## Calculated band gap and volume per atom for crystals of space group C222_1

Using the unnamed code at the r2SCAN level, we computed the band gap and volume per atom of 20 crystals of space group C222_1. The table collects these results. The column with the mean atomic mass comes straight from the formula, not from the calculations.

| crystal | mean atomic mass (u) | band gap (eV) | volume per atom (Å³) |
|---|---|---|---|
| CO2 | 15 | 7.8 | 7.8 |
| NaLiAl2O4 | 18 | 4.9 | 11.5 |
| SnSiO4 | 35 | 3.7 | 16.1 |
| GeO2 | 35 | 4.3 | 16.2 |
| SiGe2 | 58 | 1.1 | 20.0 |
| Se2C | 57 | 1.0 | 21.0 |
| AlB2Sb3 | 69 | 0.5 | 21.6 |
| SnO2 | 50 | 2.8 | 22.8 |
| TiO2 | 27 | 3.8 | 24.2 |
| AlGaInAs3 | 73 | 1.1 | 24.6 |
| NaLiAl2Se4 | 50 | 3.2 | 25.6 |
| NaLiGa2Se4 | 61 | 2.4 | 25.9 |
| AlGa2Sb2As | 81 | 0.8 | 26.8 |
| AlGaInSb2P | 81 | 0.6 | 27.8 |
| SiSe2 | 62 | 2.3 | 28.7 |
| AlGa2Sb3 | 89 | 0.9 | 29.1 |
| NaLiIn2Se4 | 72 | 2.0 | 29.7 |
| GeSe2 | 77 | 1.5 | 30.8 |
| AlIn2Sb3 | 104 | 0.7 | 33.1 |
| Mg2CdHg2Te5 | 120 | 1.0 | 34.7 |

The band gap is largest for CO2, at 7.8 eV, and smallest for AlB2Sb3, at 0.5 eV. Crystals with a larger band gap mostly have a lower mean atomic mass, although this is a tendency rather than a strict rule.

Compare Mg2CdHg2Te5 with AlB2Sb3. Although Mg2CdHg2Te5 has the larger band gap of the two (1.0 eV against 0.5 eV), its mean atomic mass of 120 u is higher than the 69 u of AlB2Sb3. A clean trend appears in NaLiAl2Se4 3.2 eV, NaLiGa2Se4 2.4 eV, NaLiIn2Se4 2.0 eV: with each step down the group, the band gap falls.